## Calculated lattice parameter b and volume per atom for a set of crystals of space group Pm that contain sulfur

Gathered in the table are 12 crystals of space group Pm that contain sulfur, together with their lattice parameter b and volume per atom as calculated with UPET using PET-OMAD-S+D3(BJ).

| crystal | b (Å) | volume per atom (Å³) |
|---|---|---|
| Bi4Sb4Te6Se5S | 4.1258 | 27.9 |
| Bi4Sb4Te6Se3S3 | 4.1052 | 27.4 |
| Bi4Sb4Te6SeS5 | 4.0861 | 26.9 |
| ZnCd3Se2S2 | 4.0515 | 24.1 |
| ZnCdSeS | 3.9775 | 22.7 |
| Mo4Te5S3 | 3.3060 | 20.7 |
| Mg3Zn4CdS8 | 3.8595 | 20.5 |
| Mo4Te3Se2S3 | 3.2582 | 19.4 |
| Mo4Te2Se5S | 3.2703 | 19.4 |
| Mo4Se5S3 | 3.1839 | 17.9 |
| WMo3Se4S4 | 3.1688 | 17.6 |
| W2Mo2SeS7 | 3.1288 | 16.7 |

On the whole, the lattice parameter b and the volume per atom rise together: where the lattice parameter b is larger, the volume per atom is usually larger too. One pair that goes against it is Mg3Zn4CdS8 and Mo4Te5S3. Although Mg3Zn4CdS8 has the larger lattice parameter b, 3.8595 Å compared with 3.3060 Å, its volume per atom of 20.5 Å³ is smaller than the 20.7 Å³ of Mo4Te5S3. The largest volume per atom in the set belongs to Bi4Sb4Te6Se5S (27.9 Å³), and the smallest to W2Mo2SeS7 (16.7 Å³).